Calculated ionisation energy and electron affinity of films with (110) faces that contain antimony

For 14 films with (110) faces that contain antimony, I calculated the ionisation energy and electron affinity with PBEsol, using GPAW. The values are collected below.

| crystal | crystal structure | film | ionisation energy (eV) | electron affinity (eV) |
|---|---|---|---|---|
| Li3Sb(110) | Fm-3m | 4.6 Å | 3.47 | 2.941 |
| ScPdSb(110) | – | 9 Å, Sb at the surface | 3.88 | 3.808 |
| In5Bi2Sb3(110) | – | 12 Å, Bi at the surface | 4.20 | 3.735 |
| In3SbAs2(110) | – | 13 Å, Sb at the surface | 4.50 | 4.188 |
| InSb(110) | zinc blende | 13.8 Å | 4.55 | 4.035 |
| Be5Sn5Sb6As4(110) | – | 11 Å, As at the surface | 4.62 | 4.565 |
| In5Sb3As2(110) | – | 12 Å, As at the surface | 4.65 | 4.204 |
| AlGa2Sb3(110) | C222_1 | 17.4 Å | 4.67 | 4.109 |
| Be5Sn5Sb6P4(110) | – | 11 Å, P at the surface | 4.70 | 4.620 |
| InAlSb2(110) | I-42d | 6.7 Å | 4.82 | 4.683 |
| AlSb(110) | zinc blende | 15.2 Å | 4.86 | 4.391 |
| In2SbP(110) | – | 9 Å, P at the surface | 4.87 | 4.350 |
| ZnSnSbP(110) | – | 9 Å, P at the surface | 4.91 | 4.613 |
| Si4SbN3O2(110) | – | 9 Å, Sb at the surface | 4.99 | 4.324 |

The ionisation energy and the electron affinity broadly rise together. Crystals with a higher ionisation energy mostly also have a larger electron affinity. One departure from the trend: Si4SbN3O2(110) has a higher ionisation energy than Be5Sn5Sb6P4(110) (4.99 eV versus 4.70 eV), while its electron affinity is smaller (4.324 eV versus 4.620 eV).